# Calculated maximum atomic spin moments of crystals that contain boron

This entry covers 14 crystals that contain boron. Their maximum atomic spin moments were calculated with LDA, using CP2K. All calculations start from structures that had been relaxed with PBEsol. Mean atomic masses are taken from the formulas.

| crystal | mean atomic mass (u) | max. spin moment of an atom (μB) |
|---|---|---|
| Fe2NiB (Pnma) | 45.30 | 2.051 |
| FeCo2NiB2 (Cm) | 42.34 | 2.112 |
| FeNi3B2 (Fmm2) | 42.26 | 1.929 |
| Fe2CoNiB2 (Cm) | 41.82 | 2.167 |
| FeNiB (Fmmm) | 41.78 | 1.827 |
| MnCoB (Pnma) | 41.56 | 1.516 |
| VMnB (Fmmm) | 38.90 | 0.494 |
| Fe4B3 (C2/c) | 36.54 | 1.861 |
| Fe2CoCuB4 (Imm2) | 34.68 | 0.961 |
| MnCoB2 (Pmn2_1) | 33.87 | 1.834 |
| Fe6CoNiB8 (C2) | 33.70 | 1.473 |
| Fe3NiB4 (Imm2) | 33.68 | 1.454 |
| LaFe3B4O12 (R32) | 27.08 | 4.190 |
| MnB2 (P6/mmm) | 25.52 | 2.414 |

In this set, the mean atomic mass does not follow the maximum atomic spin moment in any clear way. The maximum atomic spin moment ranges from 0.494 μB for VMnB to 4.190 μB for LaFe3B4O12.